The table below gives formation energy, band gap and longitudinal speed of sound for 13 crystals that contain caesium, all calculated with PBEsol using the unnamed plane-wave code.

```
crystal,structure,formation energy (eV/atom),band gap (eV),longitudinal speed of sound (km/s)
CsK3F4,Pm-3m,-2.66,5.040,3.93
Cs3KF4,Pm-3m,-2.64,5.173,3.13
Cs3NbO8,I-42m,-1.48,2.869,3.13
Cs2BiSbTe4,C2/m,-0.57,0.774,2.84
CsSnI3,cubic perovskite,-1.11,0.150,2.55
Cs4AgAu3O4,Fmm2,-0.84,1.254,2.37
CsIn,Fd-3m,-0.02,0.000,2.35
Cs6BrCl3O,R-3c,-1.76,2.245,2.27
Cs12Br5Cl3O2,R32,-1.73,2.151,2.24
CsRbPb2Br6,Pmn2_1,-1.41,2.714,2.21
Cs2PtClF5,I4mm,-2.04,2.422,2.16
Cs2HfI6,Fm-3m,-1.47,2.020,1.90
CsAg2I3,Cmcm,-0.83,2.221,1.88
```

Longitudinal speed of sound ranges from 1.88 km/s for CsAg2I3 up to 3.93 km/s for CsK3F4. Between formation energy and longitudinal speed of sound there is no clear pattern in this table. With almost equal formation energies, -1.48 eV/atom for Cs3NbO8 and -1.47 eV/atom for Cs2HfI6, the two still differ clearly in longitudinal speed of sound: 3.13 km/s against 1.90 km/s.